Outward shift of the neighbours, defect formation energy and maximum shift of a host atom of point defects in crystals that contain tellurium: Calculated Values

For 11 point defects in crystals that contain tellurium, the outward shift of the neighbours, defect formation energy and maximum shift of a host atom were calculated with LDA using CP2K 2026.2, and the table gives the results.

```json
[
  {"crystal": "MoTe2", "crystal structure": "P6_3/mmc", "defect": "Te vacancy, −2% biaxial strain in the (0001) plane, cell of 23 atoms", "mean outward shift of neighbours (Å)": -0.099, "defect formation energy (eV)": 2.8, "max. shift of a host atom (Å)": 0.126},
  {"crystal": "GeSb2Te2Se2", "crystal structure": "R3m", "defect": "Sb vacancy (next to 3 Se and 3 Te), cell of 27 atoms", "mean outward shift of neighbours (Å)": -0.005, "defect formation energy (eV)": 1.2, "max. shift of a host atom (Å)": 0.325},
  {"crystal": "MoTe4Br", "crystal structure": "–", "defect": "Te vacancy (site 1 of 4), sheet, cell of 35 atoms", "mean outward shift of neighbours (Å)": -0.235, "defect formation energy (eV)": 1.9, "max. shift of a host atom (Å)": 0.561},
  {"crystal": "Ge2SbAsTe5", "crystal structure": "P3m1", "defect": "Sb-on-As antisite, cell of 36 atoms", "mean outward shift of neighbours (Å)": 0.109, "defect formation energy (eV)": -0.2, "max. shift of a host atom (Å)": 0.138},
  {"crystal": "Cd5Te2SeS2", "crystal structure": "R3m", "defect": "Se-on-S antisite (site 1 of 2), cell of 30 atoms", "mean outward shift of neighbours (Å)": 0.079, "defect formation energy (eV)": 0.2, "max. shift of a host atom (Å)": 0.090},
  {"crystal": "BiSb3Te4Se2", "crystal structure": "Cm", "defect": "Bi-on-Sb antisite (site 2 of 3), cell of 30 atoms", "mean outward shift of neighbours (Å)": 0.047, "defect formation energy (eV)": -0.2, "max. shift of a host atom (Å)": 0.073},
  {"crystal": "PbTe", "crystal structure": "rock salt", "defect": "Te-on-Pb antisite, cell of 32 atoms", "mean outward shift of neighbours (Å)": 0.023, "defect formation energy (eV)": 0.8, "max. shift of a host atom (Å)": 0.023},
  {"crystal": "CuAgHgSnTe4", "crystal structure": "I-4", "defect": "Sn vacancy, cell of 31 atoms", "mean outward shift of neighbours (Å)": -0.365, "defect formation energy (eV)": 2.1, "max. shift of a host atom (Å)": 0.370},
  {"crystal": "Mo2TeSe2S", "crystal structure": "P3m1", "defect": "Mo-on-Se antisite (site 1 of 2), cell of 24 atoms", "mean outward shift of neighbours (Å)": -0.140, "defect formation energy (eV)": 4.7, "max. shift of a host atom (Å)": 0.143},
  {"crystal": "GeSb4Te7", "crystal structure": "P-3m1", "defect": "Te vacancy (site 2 of 4), cell of 35 atoms", "mean outward shift of neighbours (Å)": -0.167, "defect formation energy (eV)": 1.7, "max. shift of a host atom (Å)": 0.177},
  {"crystal": "Ge4Sb2Te7", "crystal structure": "R-3m", "defect": "Te vacancy (site 2 of 4), cell of 51 atoms", "mean outward shift of neighbours (Å)": -0.197, "defect formation energy (eV)": 1.5, "max. shift of a host atom (Å)": 0.220}
]
```

As the defect formation energy increases, the outward shift of the neighbours mostly decreases. Compare the Te vacancy in MoTe2 with the Te vacancy in Ge4Sb2Te7: the defect formation energy is 2.8 eV against 1.5 eV, while the outward shift of the neighbours is −0.099 Å against −0.197 Å, so the Te vacancy in MoTe2 has the larger outward shift of the neighbours despite the higher defect formation energy. Likewise, the defect formation energy of the Mo-on-Se antisite in Mo2TeSe2S is higher than that of the Te vacancy in MoTe4Br, 4.7 eV against 1.9 eV, yet the outward shift of the neighbours of the Mo-on-Se antisite in Mo2TeSe2S is larger, −0.140 Å against −0.235 Å. Of the crystals listed, 3 contain molybdenum. Their mean defect formation energy is 3.1 eV, while that of the others is 0.9 eV. All defects are neutral, with energies given for atoms exchanged with the pure elements.